Here are distance to the site's neighbours and change in volume per atom for 10 indium-doped crystals that contain nitrogen. All values come from PET-OMAD-S calculations run in UPET.

| crystal | crystal structure | defect | mean distance to neighbours (Å) | change in volume (%) |
|---|---|---|---|---|
| Ge3Sn3N8 | Pm | In-doped, cell of 28 atoms | 2.075 | 0.598 |
| GaAlN2 | P3m1 | In-doped, cell of 36 atoms | 2.104 | 1.850 |
| Si3Ge3N8 | R-3m | In-doped, cell of 28 atoms | 2.117 | 4.845 |
| MgMoN2 | P6_3/mmc | In-doped, cell of 32 atoms | 2.215 | 2.563 |
| TiMoN2 | P-6 | In-doped, cell of 36 atoms | 2.224 | 1.747 |
| NbMoN2 | P-6m2 | In-doped, cell of 36 atoms | 2.262 | 1.303 |
| ScN | rock salt | In-doped, cell of 32 atoms | 2.299 | 0.789 |
| WN | P6_3mc | In-doped, cell of 32 atoms | 2.311 | 1.795 |
| Al4B3As6N | Cm | In-doped, cell of 42 atoms | 2.576 | 3.615 |
| Ti2AlN | P6_3/mmc | In-doped, cell of 32 atoms | 2.919 | 1.113 |

In-doped Ti2AlN comes out with the largest distance to the site's neighbours, 2.919 Å. The smallest distance to the site's neighbours belongs to In-doped Ge3Sn3N8, at 2.075 Å. In this table, distance to the site's neighbours and change in volume per atom don't show any clear relation.